We calculate densities for 10 crystals of space group P4/mmm that contain molybdenum with PET-OMat-S, running UPET, and list the results below. We take the mean atomic mass from the formula, not from the calculations.

\begin{tabular}{lrr}
\hline
crystal & density (g/cm³) & mean atomic mass (u) \\
\hline
NbMo3N4 & 8.7 & 54.6 \\
NbMoGe4 & 8.3 & 79.9 \\
MnNi2PtMo4 & 11.4 & 93.9 \\
CoMoSi2 & 7.0 & 52.8 \\
Co4Ni5Mo3 & 9.6 & 68.1 \\
TiMoCN & 7.0 & 42.5 \\
RbYMo2O6 & 5.8 & 46.2 \\
RuMo & 11.0 & 98.5 \\
MoTe2O9 & 4.9 & 41.3 \\
NbAl2Ni4Mo & 7.5 & 59.7 \\
\hline
\end{tabular}

We see a general tendency for a higher density to go with a higher mean atomic mass. Not every pair follows the pattern. For NbMo3N4 and NbMoGe4, the densities are 8.7 g/cm³ and 8.3 g/cm³, so NbMo3N4 has the higher density, yet the mean atomic masses are 54.6 u and 79.9 u, and the mean atomic mass of NbMo3N4 is the lower one. NbMoGe4 has heavier atoms than NbMo3N4 and still comes out less dense. Its atoms take up 15.991 Å³ each, against 10.419 Å³ in NbMo3N4. Since density is mean atomic mass over volume per atom, the extra room decides the comparison. We split the table: 3 crystals contain nickel and average 9.5 g/cm³ for the density, the remaining ones 7.5 g/cm³.